**Calculated formation energy and mean nearest-neighbour distance of crystals that contain carbon**

For 9 crystals that contain carbon, the following table gives the formation energy and mean nearest-neighbour distance as calculated with LDA in GPAW. We take the mean atomic mass directly from the formula rather than from the calculations.

```
crystal            mean atomic mass (u)  formation energy (eV/atom)  mean nearest-neighbour distance (Å)
GeSnPb2C2 (P3m1)                  105.0                       1.038                               2.2889
Ta4P3C (Pm-3m)                    103.6                      -0.311                               2.4295
Ta4PC3 (Pm-3m)                     98.9                      -0.348                               2.2862
HfNb3C4 (Pm-3m)                    63.2                      -0.749                               2.2269
Mn6GaInC2 (Fm-3m)                  53.8                      -0.055                               2.0441
Si8Ge2SnC (C2)                     41.7                       0.179                               2.2029
Si3Ge2C (I-4m2)                    40.3                       0.289                               2.1738
CaC2 (C2/m)                        21.4                       0.093                               1.6727
NaC12 (P6/mmm)                     12.9                       0.001                               1.5140
```

The table shows a general tendency for the mean atomic mass to increase along with the mean nearest-neighbour distance, although not in every case. Compared with GeSnPb2C2, Ta4P3C has a larger mean nearest-neighbour distance, 2.4295 Å against 2.2889 Å, but a mean atomic mass that is lower, 103.6 u against 105.0 u. Ta4P3C has the largest mean nearest-neighbour distance in the table, 2.4295 Å, and NaC12 has the smallest, 1.5140 Å.